All entries in the table below, the volume per atom and density of 18 crystals that contain gold, are results of calculations with r2SCAN performed in VASP.

```
crystal	structure	volume per atom (Å³)	density (g/cm³)
CuAuSnBi	P3m1	22.200	11.00
KAu2BN2	I4/mmm	15.521	8.41
Au2PbO4	I4_1/a	14.372	10.98
CuAuSn	I4/mmm	18.122	11.58
Ca2AuBi	Heusler	27.254	7.40
InCoAuBi	Pmn2_1	20.497	11.74
K2AuBi	F-43m	28.768	6.99
Au2HgSiSe4	I-42m	25.499	7.64
YAuSn	P6_3mc	23.544	9.51
Au3Pd	Cu3Au type	16.877	17.15
Cu5AuSn6	P-3m1	19.330	8.78
Cs2AgAuBr5Cl	Fmm2	33.641	4.96
CuAu2Sn	Heusler	17.767	13.46
InNiAuSn	P3m1	19.586	10.37
AlAu2	P6_3/mmc	16.555	14.07
CsAu3S2	P-3m1	30.015	7.26
AuPt3	Cu3Au type	15.833	20.51
Sr2Au2AsP	P-6m2	24.009	7.78
```

- The density and the volume per atom broadly run against each other: where the density is higher, the volume per atom is usually smaller.
- The tendency breaks down for InCoAuBi and KAu2BN2: InCoAuBi has the higher density of the two (11.74 g/cm³ against 8.41 g/cm³), yet its volume per atom (20.497 Å³) is larger than that of KAu2BN2 (15.521 Å³).
- Why is InCoAuBi denser than KAu2BN2 when its volume per atom is larger? Its atoms are heavier on average, 144.9 u against 78.6 u, and since density is mass over volume, that settles it.
- The volume per atom spans a range from 14.372 Å³ for Au2PbO4 to 33.641 Å³ for Cs2AgAuBr5Cl.
- Compare CuAuSnBi and Au2PbO4: the density is 11.00 g/cm³ and 10.98 g/cm³, nearly identical, whereas the volume per atom is 22.200 Å³ and 14.372 Å³.